Data set on single layers: electron affinity, band gap, ionisation energy and effective electron mass

Listed below are 6 single layers and their electron affinity, band gap, ionisation energy and effective electron mass, each computed in GPAW with PBE+D3(BJ). These calculations start from structures relaxed with a different method, r2SCAN.

```
crystal	electron affinity (eV)	band gap (eV)	ionisation energy (eV)	electron mass (mₑ)
CdI2	3.552	2.7	6.2	0.699
MgI2	2.576	4.0	6.5	0.880
CaI2	2.697	4.0	6.7	0.728
CdBr2	3.688	3.3	7.0	0.617
MgBr2	2.655	4.5	7.2	0.524
HgBr2	4.397	2.3	6.7	1.112
```

The band gaps range from 2.3 eV for HgBr2 to 4.5 eV for MgBr2. When the crystals are compared in pairs, the one with the larger band gap usually has the smaller electron affinity. Compare CdBr2 and CdI2: the band gap is larger for CdBr2 (3.3 eV against 2.7 eV), whereas the electron affinity of CdBr2 is larger (3.688 eV against 3.552 eV). This does not follow the tendency.